Calculations with ABINIT at the LDA level have now been completed for 7 crystals with the half-Heusler structure, and the table gives their lattice parameter a, band gap and density of states near the Fermi level. As for the mean atomic mass, it is given by the formula rather than computed. Usually, LDA gives band gaps that are smaller than those measured.

| crystal | a (Å) | band gap (eV) | mean atomic mass (u) | DOS within 0.2 eV of the Fermi level (states/eV per atom) |
|---|---|---|---|---|
| CaAuSb | 6.63 | 0.000 | 119.60 | 0.071 |
| MgAgBi | 6.56 | 0.000 | 113.72 | 0.207 |
| LiInSn | 6.59 | 0.000 | 80.16 | 0.061 |
| MgAgP | 5.98 | 0.000 | 54.38 | 0.053 |
| MgAgSb | 6.41 | 0.000 | 84.64 | 0.159 |
| LiInGe | 6.21 | 0.000 | 64.80 | 0.038 |
| MgAgAs | 6.13 | 0.000 | 69.03 | 0.107 |

As a rule, a higher mean atomic mass goes along with a larger lattice parameter a in this table. For MgAgBi and LiInSn, things go the other way: MgAgBi leads in mean atomic mass with 113.72 u against 80.16 u, but its lattice parameter a is smaller, at 6.56 Å compared with 6.59 Å. Ranked by lattice parameter a, CaAuSb stands at the top with 6.63 Å and MgAgP at the bottom with 5.98 Å.